# Calculated longitudinal speed of sound, maximum zone-centre phonon frequency without LO shift, Poisson's ratio and transverse speed of sound of crystals that contain aluminium

I calculated the longitudinal speed of sound, maximum zone-centre phonon frequency without LO shift, Poisson's ratio and transverse speed of sound for 12 crystals that contain aluminium with PET-OMAD-S, using UPET, and list the results below.

```
crystal             longitudinal speed of sound (km/s)  max. phonon at Γ, no LO shift (cm⁻¹)  Poisson's ratio  transverse speed of sound (km/s)
Sc4AlInSb6 (Cm)                                    3.5                                283.25             0.44                             1.177
TaAl3 (P4/mmm)                                     4.8                                324.46             0.35                             2.305
Nb3Al2W3 (R32)                                     5.2                                312.71             0.30                             2.744
AlGa2In3N6 (Cm)                                    6.4                                664.75             0.29                             3.468
AlGaBiAs (Pmm2)                                    3.8                                314.89             0.29                             2.084
Al4Bi2SbAs (P-42m)                                 4.0                                327.24             0.28                             2.181
Al2InSb3 (Imm2)                                    4.0                                304.34             0.27                             2.249
Al5Sb4As (R3m)                                     4.7                                346.24             0.27                             2.667
V2AlGaO8 (P-1)                                     7.6                                846.37             0.27                             4.285
Sc2AlIn3N6 (C2/m)                                  7.1                                591.07             0.26                             4.004
AlGa7As6N2 (R3)                                    4.9                                576.83             0.25                             2.840
SrAlSnH (P3m1)                                     4.2                               1257.17             0.22                             2.523
```

On the whole, the Poisson's ratio falls as the maximum zone-centre phonon frequency without LO shift rises, though not for every pair. AlGa2In3N6 goes against this. Its maximum zone-centre phonon frequency without LO shift is higher than that of Al2InSb3 (664.75 cm⁻¹ against 304.34 cm⁻¹), yet its Poisson's ratio is higher (0.29 against 0.27). Of all entries, Sc4AlInSb6 shows the highest Poisson's ratio (0.44) and SrAlSnH the lowest (0.22).